For 10 crystals that contain arsenic, the table gives the band gaps. The calculations used PBE as implemented in FLEUR. The mean atomic mass is not a calculated result. It follows from the formula.

| crystal | mean atomic mass (u) | band gap (eV) |
|---|---|---|
| Li2TaAsO6 (R-3) | 36.6 | 2.7 |
| GaAl3As4 (P-4m2) | 56.3 | 1.3 |
| Ga3AsP2 (Imm2) | 57.7 | 1.0 |
| AlBAs2 (P-4m2) | 46.9 | 0.6 |
| AlGa5As5P (P3m1) | 65.1 | 0.5 |
| Sn3As4 (P6_3/m) | 93.7 | 0.0 |
| Mo6SnAs (Pm-3) | 96.2 | 0.0 |
| GaIn2As2P (I-4m2) | 80.0 | 0.0 |
| SrPtAs (P6_3/mmc) | 119.2 | 0.0 |
| Ga4SbAsP2 (Amm2) | 67.2 | 0.0 |

Where the mean atomic mass is higher, the band gap is usually smaller. For GaAl3As4 and AlBAs2 the order is not as expected. GaAl3As4 has a higher mean atomic mass (56.3 u against 46.9 u) and a larger band gap (1.3 eV against 0.6 eV).